## Computed distance to the site's neighbours and change in volume per atom of some sodium-doped crystals that contain oxygen

Here we compare 17 sodium-doped crystals that contain oxygen by their distance to the site's neighbours and change in volume per atom. The values are not measured but calculated, with r2SCAN in the unnamed plane-wave code.

```
crystal	crystal structure	defect	mean distance to neighbours (Å)	change in volume (%)
MgCu2O3	Pmmn	Na-doped, cell of 48 atoms	2.2845	1.0
Li7TaO6	R3	Na-doped, cell of 28 atoms	2.1886	3.5
MgGeO3	R-3	Na-doped, cell of 40 atoms	2.2259	1.6
Ag3SO4F	P-43m	Na-doped, cell of 36 atoms	2.3927	-0.7
CaO2	C2/c	Na-doped, cell of 54 atoms	2.4533	0.0
InGaZnO4	R3m	Na-doped, cell of 49 atoms	2.3633	0.1
CaGa2O4	spinel	Na-doped, cell of 28 atoms	2.1639	-0.6
K2NbSbO6	Pmm2	Na-doped, cell of 40 atoms	2.7893	-0.5
SiO2	P4_2/mnm	Na-doped, cell of 48 atoms	2.0317	3.0
SrTiO3	I4/mcm	Na-doped, cell of 40 atoms	2.1419	3.0
SrCaTi2O6	I-42m	Na-doped, cell of 40 atoms	2.6744	0.3
Li2ScInO4	I-4m2	Na-doped, cell of 32 atoms	2.2424	1.6
CaO	I4/mmm	Na-doped, +3% biaxial strain in the (001) plane, cell of 32 atoms	2.5352	-0.2
KPd2O3	R-3m	Na-doped, cell of 48 atoms	2.6347	-1.2
BiFeO3	R3c	Na-doped, cell of 40 atoms	2.2310	0.6
GeO2	P4_2/mnm	Na-doped, cell of 48 atoms	2.0955	2.5
CaRuO3	P6_322	Na-doped, cell of 30 atoms	2.4079	0.1
```

Looking down the column for change in volume per atom, we find the largest value for Na-doped Li7TaO6 (3.5 %) and the smallest for Na-doped KPd2O3 (−1.2 %). Crystals with a larger change in volume per atom mostly have a smaller distance to the site's neighbours. An exception is Na-doped SrCaTi2O6: its change in volume per atom is larger than that of Na-doped CaGa2O4 (0.3 % against −0.6 %), yet its distance to the site's neighbours is larger (2.6744 Å against 2.1639 Å). Another counter-example is provided by Na-doped Li7TaO6 and Na-doped GeO2. Of the two, Na-doped Li7TaO6 has the larger change in volume per atom (3.5 % against 2.5 %), but its distance to the site's neighbours (2.1886 Å) is larger than that of Na-doped GeO2 (2.0955 Å). Averaged over the 5 crystals that contain calcium, the change in volume per atom is −0.1 %. Over the remaining crystals it is 1.2 %.